**Crystals of space group C2/c: band gaps**

Here we look at 12 crystals of space group C2/c. The table shows their band gaps. We calculated these values with LDA, using GPAW. All structures had been relaxed in advance. That relaxation used r2SCAN, a different method. The mean atomic mass is not a calculated result. It follows directly from the chemical formula.

| crystal | mean atomic mass (u) | band gap (eV) |
|---|---|---|
| AlCuAg2 | 77 | 0.000 |
| KFeSe2 | 63 | 0.260 |
| KSbS2 | 56 | 1.410 |
| BaCaPdO3 | 55 | 0.000 |
| SbO2 | 51 | 2.118 |
| YNbO4 | 41 | 3.620 |
| ZnSi2SnO6 | 34 | 3.194 |
| Ti3CN2 | 31 | 0.000 |
| K2CO3 | 23 | 3.712 |
| Al2SiO5 | 20 | 5.947 |
| MgSiO3 | 20 | 4.659 |
| Li2TiO3 | 18 | 2.420 |

Now compare the band gap with the mean atomic mass. Crystals with a larger band gap mostly have a lower mean atomic mass. This is a tendency, not a strict rule. Be careful with this trend. For KSbS2, the band gap is 1.410 eV and the mean atomic mass is 56 u. For Ti3CN2, the band gap is 0.000 eV and the mean atomic mass is 31 u. Here the larger band gap comes with a mean atomic mass that is higher. Take the 3 crystals that contain silicon. Their band gap averages 4.600 eV. The other crystals average 1.504 eV.